Computed band gaps of crystals of space group P6_3/mmc

We calculated band gaps for 9 crystals of space group P6_3/mmc with HSE06@PBE in GPAW, and the results are collected in the table below. Structural relaxation was done separately and earlier, with r2SCAN+D3(BJ). Mean atomic mass is listed for reference only. It comes from the formula, not from the calculations.

| crystal | mean atomic mass (u) | band gap (eV) |
|---|---|---|
| PF5 | 20.99 | 10.1 |
| AsF5 | 28.32 | 7.4 |
| SbF5 | 36.12 | 6.6 |
| BiF5 | 50.66 | 4.1 |
| InS | 73.44 | 1.6 |
| GeC | 42.32 | 1.6 |
| MoS2 | 53.36 | 1.4 |
| MoSe2 | 84.63 | 1.3 |
| InTe | 121.21 | 0.9 |

Sorting by band gap mostly sorts by mean atomic mass in reverse: crystals with a larger band gap generally show a lower mean atomic mass. BiF5 and GeC are a case where it does not hold. BiF5 has 4.1 eV for band gap and GeC has 1.6 eV, yet the mean atomic mass of BiF5 is higher, at 50.66 u against 42.32 u. Of all the crystals listed, PF5 has the largest band gap (10.1 eV) and InTe the smallest (0.9 eV). In PF5 10.1 eV, AsF5 7.4 eV, SbF5 6.6 eV, BiF5 4.1 eV, where only one element changes down a group, the band gap decreases step by step. The 4 crystals that contain fluorine have a mean band gap of 7.0 eV, against 1.4 eV for the rest.